**Volume per atom, Young's modulus and elastic constant C11 of crystals of space group P3m1**

Listed below are 13 crystals of space group P3m1 together with their volume per atom, Young's modulus and elastic constant C11. All values were calculated with Stillinger-Weber using LAMMPS.

| crystal | volume per atom (Å³) | Young's modulus (GPa) | C11 (GPa) |
|---|---|---|---|
| Hg2TeS | 29.01 | 43 | 68.90 |
| ZnHg2Te2S | 28.76 | 47 | 72.42 |
| Hg4TeS3 | 26.93 | 52 | 83.46 |
| ZnHg3Se4 | 26.63 | 54 | 89.12 |
| Zn3CdTe4 | 29.69 | 54 | 83.60 |
| Zn5CdTe5Se | 28.22 | 57 | 80.39 |
| Hg8Se3S5 | 26.19 | 59 | 92.84 |
| Hg3SeS2 | 26.07 | 60 | 93.90 |
| Cd6Te3Se2S | 30.20 | 64 | 82.28 |
| ZnHg3Se2S2 | 25.13 | 64 | 98.77 |
| Zn5CdTe3Se3 | 26.27 | 74 | 113.29 |
| Zn2Cd2TeSe2S | 25.75 | 83 | 114.77 |
| Zn2Cd3HgS6 | 23.05 | 95 | 129.56 |

The elastic constant C11 of Zn2Cd3HgS6, 129.56 GPa, is the highest value in the table. At the other end, 68.90 GPa is obtained for Hg2TeS. Volume per atom and elastic constant C11 tend to run in opposite directions: where the volume per atom is larger, the elastic constant C11 is mostly lower. Zn3CdTe4 and Zn5CdTe5Se go against this. Although the volume per atom of Zn3CdTe4 (29.69 Å³) is larger than that of Zn5CdTe5Se (28.22 Å³), a higher elastic constant C11 is obtained for Zn3CdTe4: 83.60 GPa against 80.39 GPa. Likewise, Cd6Te3Se2S is found to have a larger volume per atom than Hg2TeS (30.20 Å³ and 29.01 Å³, respectively), yet an elastic constant C11 that is higher (82.28 GPa and 68.90 GPa).